This table lists 13 crystals of two elements. For each one it gives the volume per atom and density of states near the Fermi level. All values were calculated with LAK in VASP 6.6.1.

| crystal | structure | volume per atom (Å³) | DOS within 0.2 eV of the Fermi level (states/eV per atom) |
|---|---|---|---|
| ScSb | rock salt | 26.4 | 0.1 |
| Zr2Ga | I4/mcm | 21.3 | 0.9 |
| LaPt5 | P6/mmm | 19.5 | 0.7 |
| Zr2Ni | I4/mcm | 19.3 | 0.9 |
| TaP | P-62m | 18.3 | 0.3 |
| YPt3 | Cu3Au type | 18.1 | 0.7 |
| NbGe | P2_13 | 17.5 | 0.4 |
| CeN | rock salt | 16.6 | 1.2 |
| TaRu2 | P6_422 | 15.9 | 1.2 |
| TiRu | CsCl type | 15.0 | 0.2 |
| PtRu3 | Cu3Au type | 14.5 | 1.0 |
| CrRe2 | P-3m1 | 14.2 | 0.9 |
| TaN | rock salt | 10.9 | 0.4 |

The volume per atom doesn't tell you much about the density of states near the Fermi level here. They aren't related in any clear way. Which crystal has the largest volume per atom? That's ScSb, at 26.4 Å³. The smallest belongs to TaN, at 10.9 Å³.